**Point defects in crystals that contain molybdenum: substitution energy and distance to the site's neighbours**

The table lists 11 point defects in crystals that contain molybdenum. For each, it gives the substitution energy and distance to the site's neighbours. All values were calculated with r2SCAN+D3(BJ) in VASP.

| crystal | crystal structure | defect | substitution energy (eV) | mean distance to neighbours (Å) |
|---|---|---|---|---|
| TaMoSe2S2 | P-6m2 | Fe-doped, cell of 24 atoms | 2.5 | 2.346 |
| Mo2SeS3 | P-3m1 | Sb-doped, cell of 36 atoms | 2.2 | 2.785 |
| TiMoSe2S2 | P3m1 | As-doped, cell of 24 atoms | 1.9 | 2.637 |
| Mo2TeS3 | P3m1 | Re-doped, cell of 24 atoms | 1.9 | 2.394 |
| W2Mo2TeS7 | P3m1 | P-doped, cell of 36 atoms | 1.8 | 2.410 |
| MoS2 | P6_3/mmc | Cr-doped, cell of 24 atoms | 1.2 | 2.322 |
| Mo4TeSe5S2 | P3m1 | Cl-doped, cell of 36 atoms | 1.0 | 2.535 |
| TaMoSe4 | P-6m2 | Te-doped, cell of 24 atoms | 1.0 | 2.761 |
| Mo4Te3S5 | P3m1 | Se-doped, cell of 48 atoms | 0.3 | 2.548 |
| NbMoSe2S2 | P3m1 | W-doped, cell of 24 atoms | 0.3 | 2.478 |
| W3MoTe8 | Pmm2 | Br-doped, cell of 24 atoms | 0.2 | 2.617 |

Compare the substitution energy with the distance to the site's neighbours. No clear pattern appears.

All defects here carry no charge. Atoms are exchanged with the pure elements.